For 10 crystals of space group P2/m that contain nitrogen, the table gives the lattice parameter b and lattice parameter a as obtained from PBE calculations carried out with CP2K.

```
crystal      b (Å)   a (Å)
WMo3N4      2.8605  4.9535
HfNb2VN4    3.1005  5.3173
HfTiTaNbN4  3.1087  5.3651
Hf2TiN2     3.1547  5.4359
ZrHf2NbN4   3.1929  5.5258
YSc2AlN4    3.2101  5.5597
ZrHf2N2     3.2250  5.5794
YSc2GaN4    3.2324  5.6188
YSc2InN4    3.3154  5.6909
Y3Sc2InN6   3.3723  5.8137
```

The lattice parameter a and the lattice parameter b put the crystals in precisely the same sequence. The lattice parameter a ranges from 4.9535 Å for WMo3N4 to 5.8137 Å for Y3Sc2InN6.